For each of 8 films with (100) faces, the net spin moment per atom and density of states near the Fermi level were calculated with PBE using SIESTA and are given in the table below. The geometries used here come from an earlier relaxation with PBEsol.

```
crystal	crystal structure	film	net moment per atom (μB)	DOS within 0.2 eV of the Fermi level (states/eV per atom)
FeCo(100)	Cmmm	5.6 Å	2.3	1.078
MnFeNi2(100)	I-4m2	5.2 Å	1.9	1.102
Co3Pd(100)	Imm2	7.7 Å	1.5	1.053
LiMnAs(100)	P4/nmm	7.6 Å	0.8	0.504
VO2(100)	P4_2/mnm	6.8 Å	0.3	0.382
CaRuO3(100)	Pnma	11.1 Å	0.3	0.580
MgCuO2(100)	Pmn2_1	5.0 Å	0.2	0.460
TlFeNiS2(100)	I-4m2	5.5 Å	0.1	0.512
```

The net spin moment per atom ranges from 0.1 μB for TlFeNiS2(100) to 2.3 μB for FeCo(100). Crystals with a higher density of states near the Fermi level mostly have a larger net spin moment per atom as well.

Compare TlFeNiS2(100) and VO2(100). The density of states near the Fermi level is 0.512 states/eV per atom for TlFeNiS2(100) and 0.382 states/eV per atom for VO2(100), and the net spin moment per atom is 0.1 μB for TlFeNiS2(100) and 0.3 μB for VO2(100). The crystal with the higher density of states near the Fermi level thus has the smaller net spin moment per atom, against the tendency. Mean net spin moment per atom: 0.3 μB for the 3 crystals that contain oxygen, 1.3 μB for the rest.